This exercise uses calculated data for 6 sheets that contain sulfur. The table gives mean nearest-neighbour distance, in-plane Young's modulus and minimum direct gap, obtained with r2SCAN+SOC in the unnamed code.

| crystal | mean nearest-neighbour distance (Å) | in-plane Young's modulus (N/m) | minimum direct gap (eV) |
|---|---|---|---|
| WS2 | 2.409 | 148.01 | 1.7 |
| PtS2 | 2.390 | 90.58 | 2.1 |
| ZrS2 | 2.570 | 78.86 | 2.0 |
| GaInS2 | 2.435 | 70.69 | 2.4 |
| Cu2SO4 | 1.586 | 34.91 | 2.7 |
| Au2SO4 | 1.645 | 30.28 | 2.4 |

Look at the column for the minimum direct gap. Its largest entry, 2.7 eV, is that of Cu2SO4. Its smallest entry, 1.7 eV, is that of WS2. The in-plane Young's modulus and the minimum direct gap are roughly opposed here. A higher in-plane Young's modulus generally comes with a smaller minimum direct gap. An exception to the trend: PtS2 has a higher in-plane Young's modulus than ZrS2 (90.58 N/m against 78.86 N/m), but a larger minimum direct gap (2.1 eV against 2.0 eV).